This table collects the calculated minimum direct gap and lattice parameter a of 12 crystals of space group Cmmm. VASP serves for all calculations, which use HSE06.

```
crystal    minimum direct gap (eV)  a (Å)
Zn2SiO4                      3.838  5.310
YAlIn2N4                     1.534  6.464
Zn2SnO4                      2.591  5.726
ZrTi2GeO8                    3.584  6.464
Sc3GaN4                      1.569  6.218
ScAlIn2N4                    2.224  6.332
Zn2GeO4                      3.056  5.472
Sc3InN4                      1.853  6.384
ZrTi2SiO8                    3.521  6.338
Sc3AlN4                      1.314  6.199
Zn2PbO4                      1.595  5.889
AlGaIn2N4                    1.845  6.243
```

Along the series Zn2SiO4 5.310 Å, Zn2GeO4 5.472 Å, Zn2SnO4 5.726 Å, Zn2PbO4 5.889 Å, only one element changes, moving down a group, and the lattice parameter a rises at each step. Across the table, the minimum direct gap gives no clear indication of the lattice parameter a. We split the table into the 4 crystals that contain zinc and the others. Their mean lattice parameter a is 5.599 Å and 6.330 Å, respectively.